## Lattice parameter a and band gap of crystals with the half-Heusler structure that contain carbon, calculated values

Calculated values of the lattice parameter a and band gap are reported here for 6 crystals with the half-Heusler structure that contain carbon. All calculations used r2SCAN as implemented in VASP 6.6.1.

| crystal | a (Å) | band gap (eV) |
|---|---|---|
| LiTlC | 5.5525 | 0.00 |
| LiGaC | 4.9495 | 1.28 |
| GaCuC | 5.0995 | 0.00 |
| GaAgC | 5.4981 | 0.00 |
| LiInC | 5.3755 | 0.35 |
| LiAlC | 4.8968 | 1.17 |

A larger lattice parameter a is, for the most part, accompanied by a smaller band gap. The tendency does not hold for LiGaC compared with LiAlC. Although the lattice parameter a of LiGaC is larger, 4.9495 Å as opposed to 4.8968 Å, its band gap of 1.28 eV is larger than the 1.17 eV of LiAlC. In terms of lattice parameter a, LiTlC (5.5525 Å) and LiAlC (4.8968 Å) mark the two ends of the range.